Calculations with PBE in VASP 6.6.1 gave the elastic constant C11 and refractive index listed here for 7 crystals of space group I-4.

```
crystal    C11 (GPa)  long-wavelength refractive index
ScAl2InN4        224                               2.5
Al5AsP4          130                               2.9
LiPbBO4          125                               2.2
Al2CuAgS4         95                               2.5
LiCdPO4           84                               1.7
SnCO4             78                               1.9
AlPO4             68                               1.5
```

A higher refractive index tended to go with a higher elastic constant C11. One exception was Al5AsP4: its refractive index was higher than that of ScAl2InN4 (2.9 against 2.5), yet its elastic constant C11 was lower (130 GPa against 224 GPa).